The table lists change in volume per atom and maximum gap near the Fermi level for 9 point defects in crystals that contain magnesium. I calculated all values with r2SCAN in the unnamed plane-wave code.

```
crystal     crystal structure                      defect  change in volume (%)  max. gap near the Fermi level (eV)
MgCu2SiS4              Pmn2_1   B-doped, cell of 32 atoms                 −2.28                               2.411
MgPb5Se4S2               C2/m  Sb-doped, cell of 48 atoms                 −0.45                               0.994
Mg2Si2AsP3                 C2                     4.17% S                 −0.29                               1.563
MgSe                rock salt  In-doped, cell of 54 atoms                  1.03                               1.553
MgSnAsP            I2_12_12_1  Te-doped, cell of 32 atoms                  1.97                               1.168
Mg2TiO4                spinel                    3.12% Cl                  2.25                               3.489
Mg2AsN3                Cmc2_1   P-doped, cell of 48 atoms                  2.69                               2.759
Mg6CdO7                  R-3m                    4.76% Cl                  5.14                               2.661
MgSiN2                 Pna2_1  Se-doped, cell of 32 atoms                  5.47                               2.901
```

The change in volume per atom ranges from −2.28 % for B-doped MgCu2SiS4 to 5.47 % for Se-doped MgSiN2. A larger change in volume per atom tends to go with a larger maximum gap near the Fermi level, though not in every case. Te-doped MgSnAsP and B-doped MgCu2SiS4 go against this. Te-doped MgSnAsP has the larger change in volume per atom (1.97 % against −2.28 %), yet its maximum gap near the Fermi level is smaller: 1.168 eV against 2.411 eV.